Films that contain molybdenum and their calculated work function and density of states near the Fermi level

The table lists the work function and density of states near the Fermi level of 11 films that contain molybdenum. All values were calculated with PBEsol in VASP.

```
crystal           crystal structure                     film  work function (eV)  DOS within 0.2 eV of the Fermi level (states/eV per atom)
NbWMoSi6(001)                     –  10 Å, Nb at the surface                 4.8                                                        0.4
CrMo3C2N2(11-20)              P-3m1                    4.2 Å                 4.2                                                        0.7
W2Mo(001)                    I4/mmm                   14.2 Å                 4.2                                                        0.8
W3Mo2(100)                     C2/m                    3.5 Å                 4.3                                                        0.8
TiNi4Mo(110)                   C2/m                   10.1 Å                 4.6                                                        0.8
MoN(10-10)                NiAs type                    7.5 Å                 4.2                                                        0.9
HfMoN2(11-20)                 P-6m2                    6.0 Å                 4.0                                                        0.9
RuMo(100)                        C2                    7.0 Å                 4.3                                                        1.1
MgFeCuMo(110)                  P4mm                    5.6 Å                 4.1                                                        1.1
TiMo(010)                      Cmmm                    9.2 Å                 4.7                                                        1.1
RhMo(11-20)                 WC type                    4.1 Å                 4.6                                                        1.5
```

In this table, the density of states near the Fermi level and the work function show no clear relation. The mean work function is 4.1 eV for the 3 crystals that contain nitrogen. It is 4.5 eV for all other crystals.